# Table of band gap, electron affinity and ionisation energy for single layers

PySCF 2.15.1 was used with revPBE to calculate band gap, electron affinity and ionisation energy. The calculations cover 7 single layers. The table below gives the results. The calculations start from structures that had already been relaxed with PBE.

| crystal | band gap (eV) | electron affinity (eV) | ionisation energy (eV) |
|---|---|---|---|
| PtS2 | 1.833 | 4.3 | 6.1 |
| Pt3Se2S4 | 1.664 | 4.2 | 5.9 |
| WMo3S8 | 1.637 | 4.0 | 5.7 |
| CrI3 | 1.338 | 4.4 | 5.8 |
| MoTeSe | 1.169 | 3.8 | 4.9 |
| BiSb3Te6 | 0.638 | 3.9 | 4.5 |
| ZrSn3Se8 | 0.214 | 5.9 | 6.1 |

Averaged over the 3 crystals that contain sulfur, the ionisation energy is 5.9 eV. Averaged over the others, it is 5.3 eV. As a rule, the ionisation energy is higher in crystals whose electron affinity is larger. CrI3 and PtS2 are an example of an exception. Although the electron affinity of CrI3 is larger, at 4.4 eV against 4.3 eV, its ionisation energy is lower, at 5.8 eV against 6.1 eV.